## Maximum atomic spin moment and volume per atom for crystals of four elements

The values in the table are not measured but calculated: maximum atomic spin moment and volume per atom for 10 crystals of four elements, obtained with PBE+U in VASP 6.6.1. The mean atomic mass is not a result of the calculations. It follows directly from the chemical formula.

```
crystal      structure  max. spin moment of an atom (μB)  mean atomic mass (u)  volume per atom (Å³)
EuHf3Mn4Ge4         Pm                              6.67                  99.8                 17.40
KMnTlO2           Ama2                              4.46                  66.1                 19.76
LiMg6MnO8       P4/mmm                              3.98                  21.0                  9.55
RbFeAsO4        Pna2_1                              3.72                  40.0                 18.25
Ca2CrSbO6       P2_1/m                              2.90                  35.0                 11.97
Cs2RbCoO3        P2_13                              2.86                  65.5                 27.05
Ba2Mg2CoF10       C2/m                              2.79                  38.1                 13.91
CsRb2Ni2F9    P6_3/mmc                              2.29                  42.3                 17.57
ScCoNiO4        Pmc2_1                              1.98                  32.4                 11.14
BaVB2O6            R-3                              1.03                  30.6                 12.32
```

- The largest volume per atom in the table is that of Cs2RbCoO3, at 27.05 Å³. At the other end stands LiMg6MnO8, with 9.55 Å³.
- As a rule, the mean atomic mass and the volume per atom rise together here, although the rule need not hold for every pair.
- Not every pair follows this. Although EuHf3Mn4Ge4 has a higher mean atomic mass than RbFeAsO4 (99.8 u against 40.0 u), its volume per atom is smaller (17.40 Å³ against 18.25 Å³).
- The 3 crystals that contain rubidium have a mean volume per atom of 20.96 Å³. The others have a mean of 13.72 Å³.